**Calculated formation energy, density of states near the Fermi level and degree of spin polarisation near the Fermi level of crystals that contain cobalt**

Here we compare 12 crystals that contain cobalt. For each, the table gives the formation energy, density of states near the Fermi level and degree of spin polarisation near the Fermi level. These were calculated with PBEsol, using GPAW 26.7.0.

| crystal | structure | formation energy (eV/atom) | DOS within 0.2 eV of the Fermi level (states/eV per atom) | degree of spin polarisation (%) |
|---|---|---|---|---|
| Al3Co2Rh | P4/mmm | -0.750 | 0.41 | 15.6 |
| MnCoPt6 | P4/mmm | -0.153 | 1.20 | 23.0 |
| Co3Sn2SeO | R3m | -0.405 | 0.45 | 65.5 |
| FeCoPdRu | Pmmm | 0.178 | 1.27 | 12.6 |
| LuCo3Ag2 | P6/mmm | 0.121 | 0.86 | 53.1 |
| CoNiRu2 | Pmm2 | 0.120 | 1.23 | 9.6 |
| LaCoCuSi2 | I-4m2 | -0.631 | 0.70 | 23.2 |
| Al4CoCu3 | P3m1 | -0.005 | 0.54 | 23.8 |
| Co2Rh | C2/m | 0.076 | 1.46 | 16.0 |
| Co3Ni2IrRu2 | Pmmm | 0.119 | 1.21 | 9.5 |
| Fe2Co3Pt | Cmmm | 0.008 | 0.85 | 61.5 |
| Co2AgSn | Pmm2 | 0.226 | 1.32 | 64.5 |

Of all crystals in the table, Co2Rh has the highest density of states near the Fermi level, at 1.46 states/eV per atom. The lowest density of states near the Fermi level belongs to Al3Co2Rh, at 0.41 states/eV per atom. A higher density of states near the Fermi level usually means a higher formation energy in this table. The link is a tendency, not an exact one. Co2Rh and LuCo3Ag2 do not fit the tendency. Co2Rh has a higher density of states near the Fermi level (1.46 states/eV per atom, against 0.86 states/eV per atom for LuCo3Ag2). Its formation energy is lower all the same (0.076 eV/atom, against 0.121 eV/atom). Split the table into two groups. The 3 crystals that contain ruthenium average 1.24 states/eV per atom in density of states near the Fermi level. The rest average 0.87 states/eV per atom.